# Films with (11-20) faces that contain nitrogen and their calculated surface energy and electron affinity

Calculations with GPAW 26.7.0 at the PBE level yielded the surface energy and electron affinity reported below for 12 films with (11-20) faces that contain nitrogen.

| crystal | crystal structure | film | surface energy (J/m²) | electron affinity (eV) |
|---|---|---|---|---|
| ZnSiN2(11-20) | R-3m | 5.7 Å | 1.245 | 4.29 |
| Ti2NCl(11-20) | P-6m2 | 4.5 Å | 0.860 | 4.10 |
| SrMg2N2(11-20) | P-3m1 | 3.6 Å | 1.162 | 2.62 |
| MgSiN2(11-20) | R3m | 6.2 Å | 0.995 | 3.27 |
| HfMoN2(11-20) | P-6m2 | 4.4 Å | 2.259 | 3.38 |
| TaWN2(11-20) | P3m1 | 6.1 Å | 1.155 | 3.86 |
| CsLaNF(11-20) | R3m | 7.7 Å | 0.464 | 1.23 |
| AlWN2(11-20) | P3m1 | 6.0 Å | 1.252 | 3.50 |
| ZnSnN2(11-20) | R3m | 10.2 Å | 1.162 | 4.91 |
| MgIn2N2(11-20) | R-3m | 8.3 Å | 1.114 | 4.16 |
| GaAlN2(11-20) | P3m1 | 9.5 Å | 2.071 | 3.59 |
| ZnGeN2(11-20) | R3m | 8.1 Å | 1.132 | 5.07 |

The electron affinity ranges from 1.23 eV for CsLaNF(11-20) to 5.07 eV for ZnGeN2(11-20). The surface energy does not follow the electron affinity in any evident way across this set. A mean electron affinity of 4.76 eV is found for the 3 crystals that contain zinc, against 3.30 eV for the remaining crystals.